### Survey of ionisation energy and band gap across films with (11-20) faces

The table below gives the ionisation energy and band gap of 13 films with (11-20) faces, calculated with PBEsol+D3 in GPAW 26.7.0. Each structure had already been relaxed with r2SCAN, and these calculations were performed on the resulting geometries.

| crystal | crystal structure | film | ionisation energy (eV) | band gap (eV) |
|---|---|---|---|---|
| GaInS3(11-20) | R3c | 9.5 Å | 6.32 | 1.0 |
| HgZnTe2(11-20) | R3m | 11.1 Å | 5.07 | 0.9 |
| Al2InBP4(11-20) | P3m1 | 3.8 Å | 5.16 | 1.3 |
| GaInP2(11-20) | P3m1 | 6.0 Å | 5.57 | 1.1 |
| MgSe(11-20) | wurtzite | 8.4 Å | 6.29 | 2.9 |
| InAlSb2(11-20) | R3m | 6.7 Å | 4.73 | 0.2 |
| NaInSe2(11-20) | R-3m | 9.9 Å | 4.95 | 1.0 |
| ZnHgTeS(11-20) | P3m1 | 8.6 Å | 5.58 | 1.2 |
| MgBeHgS3(11-20) | P3m1 | 7.7 Å | 5.85 | 1.9 |
| GaAgO2(11-20) | R-3m | 9.0 Å | 5.26 | 0.7 |
| AlP(11-20) | wurtzite | 9.7 Å | 5.78 | 1.9 |
| Al2GaN3(11-20) | P-3m1 | 8.7 Å | 4.70 | 0.6 |
| Al2GaAs3(11-20) | P3m1 | 6.0 Å | 5.23 | 0.3 |

The highest ionisation energy in the table belongs to GaInS3(11-20) (6.32 eV). The lowest ionisation energy belongs to Al2GaN3(11-20) (4.70 eV). Taken as a whole, the table suggests that a larger band gap usually accompanies a higher ionisation energy. An exception is GaInS3(11-20) compared with Al2InBP4(11-20): although the ionisation energy of GaInS3(11-20) is higher (6.32 eV against 5.16 eV), its band gap is smaller (1.0 eV against 1.3 eV). Al2GaAs3(11-20) and NaInSe2(11-20) also run against the tendency, in that the higher ionisation energy belongs to Al2GaAs3(11-20) (5.23 eV, against 4.95 eV for NaInSe2(11-20)), while the band gap of Al2GaAs3(11-20), 0.3 eV, is smaller than the 1.0 eV found for NaInSe2(11-20). The band gaps of GaInS3(11-20) and MgSe(11-20), at 1.0 eV and 2.9 eV, are well apart, even though their ionisation energies are nearly equal at 6.32 eV and 6.29 eV.